**Calculated bulk modulus, elastic constant C11, lattice parameter a and Poisson's ratio of crystals with the fcc structure**

The following table covers 6 crystals with the fcc structure. Their bulk modulus, elastic constant C11, lattice parameter a and Poisson's ratio are not measured values but results of revTPSS calculations that I carried out with VASP 6.6.1.

| crystal | bulk modulus (GPa) | C11 (GPa) | a (Å) | Poisson's ratio |
|---|---|---|---|---|
| Ti | 117 | 146.0 | 4.08 | 0.3383 |
| Au | 176 | 197.8 | 4.09 | 0.4192 |
| Cu | 178 | 222.2 | 3.55 | 0.3333 |
| Pd | 208 | 246.9 | 3.88 | 0.3783 |
| Ni | 243 | 335.1 | 3.46 | 0.2962 |
| Pt | 291 | 357.6 | 3.92 | 0.3987 |

Where one crystal has a higher Poisson's ratio than another, its lattice parameter a is in most cases larger too. Pd does not fit this tendency: its Poisson's ratio is higher than that of Ti (0.3783 against 0.3383), yet its lattice parameter a is smaller (3.88 Å against 4.08 Å). The Poisson's ratio ranges from 0.2962 for Ni to 0.4192 for Au.